Films with (11-20) faces: computed surface energy and band gap

This entry collects surface energy and band gap of 13 films with (11-20) faces, each obtained with PW91 in SIESTA 5.4.2.

| crystal | crystal structure | film | surface energy (J/m²) | band gap (eV) |
|---|---|---|---|---|
| MgTe(11-20) | wurtzite | 20.5 Å | 0.316 | 2.55 |
| CuCl(11-20) | wurtzite | 7.7 Å | 0.070 | 1.65 |
| MgSe(11-20) | wurtzite | 8.4 Å | 0.449 | 2.91 |
| Ti4PdSi(11-20) | P-6m2 | 4.5 Å | 1.902 | 0.00 |
| Cd2SeS(11-20) | R-3m | 6.0 Å | 0.717 | 0.00 |
| In2PN(11-20) | P3m1 | 9.7 Å | 0.402 | 0.36 |
| IrRu(11-20) | R-3m | 6.8 Å | 3.109 | 0.00 |
| Zr2CN(11-20) | R-3m | 4.9 Å | 3.195 | 0.00 |
| SiGe2Pb3(11-20) | P3m1 | 6.8 Å | 0.449 | 0.00 |
| Ti(11-20) | P6/mmm | 4.5 Å | 2.024 | 0.00 |
| Rb2SnF6(11-20) | P-3m1 | 9.3 Å | 0.339 | 4.36 |
| ZnCdTe2(11-20) | R3m | 9.0 Å | 0.227 | 1.62 |
| MgZnO2(11-20) | R-3m | 4.5 Å | 2.120 | 0.20 |

The surface energy tends to run against the band gap: a larger band gap usually comes with a lower surface energy. The tendency does not hold for MgZnO2(11-20) and SiGe2Pb3(11-20). With a larger band gap (0.20 eV against 0.00 eV), MgZnO2(11-20) still has a higher surface energy (2.120 J/m² against 0.449 J/m²).

MgSe(11-20) and ZnCdTe2(11-20) likewise break the trend. The band gap of MgSe(11-20) is larger, at 2.91 eV compared with 1.62 eV, whereas its surface energy is higher: 0.449 J/m² against 0.227 J/m² for ZnCdTe2(11-20). The surface energies span 0.070 J/m² (CuCl(11-20)) to 3.195 J/m² (Zr2CN(11-20)).